Calculated defect formation energy and maximum gap near the Fermi level of selenium interstitials

Using r2SCAN as implemented in VASP, the defect formation energy and maximum gap near the Fermi level were calculated for 13 selenium interstitials. The results are shown below.

| crystal | crystal structure | defect | defect formation energy (eV) | max. gap near the Fermi level (eV) |
|---|---|---|---|---|
| Zn3Te2Se | P3m1 | Se interstitial, cell of 25 atoms | 1.816 | 1.38 |
| Zr2Sn2SeS7 | Cm | Se interstitial, cell of 25 atoms | 0.839 | 0.41 |
| SrSe | rock salt | Se interstitial, cell of 33 atoms | 2.136 | 2.36 |
| Zn2Cd2SeS3 | Pm | Se interstitial, cell of 33 atoms | 1.680 | 1.47 |
| BaSc2Se4O12 | P-1 | Se interstitial, cell of 39 atoms | 2.485 | 2.64 |
| GeSn2Te2Se | P3m1 | Se interstitial, cell of 25 atoms | 1.389 | 0.29 |
| Rb2Li2SeS | P2_1/m | Se interstitial, cell of 25 atoms | 0.994 | 3.02 |
| Be4TeSe3 | P-43m | Se interstitial, cell of 33 atoms | 2.806 | 2.24 |
| Tl3AsSe3 | R3m | Se interstitial, cell of 29 atoms | 0.612 | 1.16 |
| VCu3Se4 | P-43m | Se interstitial, cell of 33 atoms | 2.183 | 0.65 |
| Al2Se3 | R3 | Se interstitial, cell of 31 atoms | 2.930 | 0.90 |
| MgSc2Se4 | spinel | Se interstitial, cell of 29 atoms | 1.393 | 1.23 |
| Zn5CdTeSe5 | Cm | Se interstitial, cell of 37 atoms | 1.923 | 1.40 |

In this table, the maximum gap near the Fermi level and the defect formation energy show no clear relation. The largest maximum gap near the Fermi level in the table is that of the Se interstitial in Rb2Li2SeS, at 3.02 eV. At the other end stands the Se interstitial in GeSn2Te2Se, with 0.29 eV.

We consider neutral defects only, with energies given for atoms exchanged with the pure elements.